## Calculated values of minimum direct gap, density and mean nearest-neighbour distance for crystals of two elements

In the table that follows, 8 crystals of two elements are listed together with their minimum direct gap, density and mean nearest-neighbour distance. These values were not measured but calculated, with BLYP+D3 in SIESTA 5.4.2.

| crystal | structure | minimum direct gap (eV) | density (g/cm³) | mean nearest-neighbour distance (Å) |
|---|---|---|---|---|
| SiO2 | rutile | 4.871 | 4.1 | 1.79 |
| ZnO | rock salt | 2.139 | 6.7 | 2.16 |
| ZnS | P6_3mc | 2.304 | 4.1 | 2.34 |
| MgS | P6_3mc | 3.676 | 2.0 | 2.46 |
| ZnAs | Pbca | 0.772 | 5.7 | 2.47 |
| CdS | P6_3mc | 1.200 | 4.7 | 2.54 |
| MgS | rock salt | 3.680 | 2.6 | 2.63 |
| ZnTe | zinc blende | 1.061 | 5.4 | 2.68 |

- Crystals with a larger minimum direct gap tended to have a lower density.
- One exception was SiO2: its minimum direct gap was larger than that of MgS (P6_3mc) (4.871 eV against 3.676 eV), yet its density, 4.1 g/cm³, was higher than the 2.0 g/cm³ of MgS (P6_3mc).
- The mean density was 3.4 g/cm³ for the 4 crystals that contain sulfur and 5.5 g/cm³ for the others.